Calculated mean nearest-neighbour distance and Poisson's ratio for crystals that contain aluminium

Here are 15 crystals that contain aluminium. The mean nearest-neighbour distance and Poisson's ratio in each row come from MACE-MPA-0 calculations run in MACE 0.3.16.

```
crystal      structure  mean nearest-neighbour distance (Å)  Poisson's ratio
VAlNi2O6            R3                                1.886            0.313
MgHfAl2O6        P-3m1                                1.909            0.338
Mg2Al3GaO8          Cm                                1.920            0.341
AlGa5N6           P31m                                1.938            0.234
ScAl3In2N6        P3m1                                1.982            0.326
Al2Cd3SnO8          Cm                                1.998            0.369
Ca2TaAlO6       P4/mmm                                2.054            0.272
Al4P3N            Amm2                                2.157            0.304
Sc2AlGaN4       P4/mmm                                2.157            0.242
AlGa3InAs4N         Cm                                2.307            0.303
MgAl4CdS8        F-43m                                2.443            0.325
Al3InSe6            Cm                                2.460            0.317
Al4CuPt         P4/mmm                                2.552            0.330
ScAl2GaSe6          R3                                2.561            0.328
Eu2ZnAl3          R-3m                                2.999            0.160
```

The Poisson's ratio ranges from 0.160 for Eu2ZnAl3 up to 0.369 for Al2Cd3SnO8. Between the Poisson's ratio and the mean nearest-neighbour distance there is no clear pattern here. The Poisson's ratio of ScAl3In2N6 is 0.326, that of Al4CuPt 0.330, close to each other. Yet the mean nearest-neighbour distance is 1.982 Å for ScAl3In2N6 and 2.552 Å for Al4CuPt.